**Computed effective electron mass, minimum direct gap and effective hole mass of crystals that contain sulfur**

Using FLEUR and PBEsol, we determined the effective electron mass, minimum direct gap and effective hole mass of 11 crystals that contain sulfur. The table summarizes these results. Structural relaxation had been performed beforehand with r2SCAN.

```
crystal            electron mass (mₑ)  minimum direct gap (eV)  hole mass (mₑ)
RuS2 (Pa-3)                     0.365                      0.9             0.9
Ag3SI (R3)                      0.160                      0.9             1.1
Sr3SeS2 (P-3m1)                 0.404                      2.7             0.5
PtS (P4_2/mmc)                  1.047                      0.4             0.4
Ba3SeS2 (P-3m1)                 0.430                      2.2             0.6
BaPtS3 (P6_3/mmc)               0.393                      0.9             0.7
Cd3SeS2 (Imm2)                  0.084                      0.7             0.2
ScAgS2 (P3m1)                   0.876                      1.8             0.4
LiSbS2 (P3m1)                   0.838                      0.9             0.2
Zn3SeS2 (I-4m2)                 0.137                      1.6             0.3
AgGaS2 (I-42d)                  0.136                      1.0             0.4
```

Within this set of crystals, the minimum direct gap showed no clear dependence on the effective hole mass. The largest minimum direct gap in the table was found for Sr3SeS2, at 2.7 eV, and the smallest for PtS, at 0.4 eV.